Crystals that contain chlorine: calculated density and transverse speed of sound

This table holds calculated values, not measured ones: the density and transverse speed of sound of 16 crystals that contain chlorine, obtained with PET-OMAD-S in UPET.

```
crystal              structure  density (g/cm³)  transverse speed of sound (km/s)
PbClF                   P4/nmm             7.29                               1.6
Ag2BrCl                 P4/mmm             6.37                               1.2
Sn2SbCl                  P-6m2             5.57                               1.4
Cs2Au2Br3Cl3              Fmm2             5.40                               1.1
Cu2ICl                   P-4m2             5.39                               1.6
Ba4I7Cl                     Pm             5.23                               1.2
Cs2Cu2Br3Cl3              Fmm2             4.44                               1.4
Cs2BrCl                Heusler             4.40                               1.4
Cs2GaTlCl6              P4/mmm             4.18                               1.6
Cs2TeBr3Cl3               Fmm2             4.03                               1.2
Rb3AgCl4                 Pm-3m             3.40                               1.7
SrCl2                 fluorite             3.19                               2.1
KCdCl3        cubic perovskite             3.12                               2.1
Li3AgCl4                 Pm-3m             3.12                               2.3
Li4AgCl5                  R-3m             3.04                               2.4
Li6MgCl8                 Fm-3m             2.20                               2.9
```

Of all the crystals here, PbClF has the highest density (7.29 g/cm³), while Li6MgCl8 has the lowest (2.20 g/cm³). As a tendency, the density falls as the transverse speed of sound rises in this table. PbClF and Cs2TeBr3Cl3 go against this: with 1.6 km/s against 1.2 km/s, PbClF has the higher transverse speed of sound, while its density (7.29 g/cm³) is higher than that of Cs2TeBr3Cl3 (4.03 g/cm³). The tendency is likewise broken by Sn2SbCl and Ba4I7Cl: the transverse speed of sound is higher for Sn2SbCl (1.4 km/s) than for Ba4I7Cl (1.2 km/s), but the density is higher for Sn2SbCl (5.57 g/cm³) than for Ba4I7Cl (5.23 g/cm³). The 3 crystals that contain lithium have a mean density of 2.79 g/cm³, the others one of 4.77 g/cm³.